# Ionisation energy, minimum direct gap and electron affinity in a set of films with (110) faces

Listed here are 6 films with (110) faces together with their ionisation energy, minimum direct gap and electron affinity, each value having been calculated at the PBE+D3(BJ) level in VASP 6.6.1. All calculations start from geometries that had been relaxed with r2SCAN.

| crystal | crystal structure | film | ionisation energy (eV) | minimum direct gap (eV) | electron affinity (eV) |
|---|---|---|---|---|---|
| AlP(110) | zinc blende | 13.5 Å | 5.68 | 1.43 | 4.57 |
| CuPN2(110) | I-42d | 9.3 Å | 5.52 | 1.67 | 4.01 |
| NaLiSiH6(110) | F-43m | 5.0 Å | 4.96 | 2.34 | 2.69 |
| Sr2SeS(110) | P4/mmm | 6.2 Å | 4.56 | 2.64 | 1.92 |
| H4BrN(110) | P-43m | 11.2 Å | 5.57 | 3.74 | 1.83 |
| Li2SiO3(110) | Cmc2_1 | 4.6 Å | 6.45 | 4.21 | 2.42 |

A larger minimum direct gap is usually accompanied by a smaller electron affinity in this table. Not every pair follows the trend. Li2SiO3(110), whose minimum direct gap is larger than that of Sr2SeS(110) (4.21 eV versus 2.64 eV), has an electron affinity of 2.42 eV, which is larger than the 1.92 eV found for Sr2SeS(110). Among the crystals in the table, AlP(110) has the largest electron affinity, at 4.57 eV, while H4BrN(110) has the smallest, at 1.83 eV.